Calculated Fermi velocity and density of states near the Fermi level of crystals of two elements

The table lists the Fermi velocity and density of states near the Fermi level of 7 crystals of two elements, calculated with AM05 in Elk 10.4.9. The crystal structures had been relaxed with PBE beforehand. The column of mean atomic mass is derived from the formula and is not a result of the calculations.

```
crystal,structure,mean Fermi velocity (×10⁵ m/s),mean atomic mass (u),DOS within 0.2 eV of the Fermi level (states/eV per atom)
TiCu,R-3m,3.219,55.71,1.2
CaSi,Cmcm,3.718,34.08,0.5
WN,WC type,6.984,98.92,0.5
AlGa,R-3m,13.917,48.35,0.4
IrRu,R-3m,6.775,146.64,0.9
MgAl,R-3m,11.939,25.64,0.4
NbC,rock salt,8.043,52.46,0.4
```

The Fermi velocity ranges from 3.219 ×10⁵ m/s for TiCu to 13.917 ×10⁵ m/s for AlGa. Crystals with a higher density of states near the Fermi level mostly have a lower Fermi velocity. IrRu and CaSi run against this tendency. IrRu has the higher density of states near the Fermi level, 0.9 states/eV per atom against 0.5 states/eV per atom, but its Fermi velocity, 6.775 ×10⁵ m/s, is higher than the 3.718 ×10⁵ m/s of CaSi.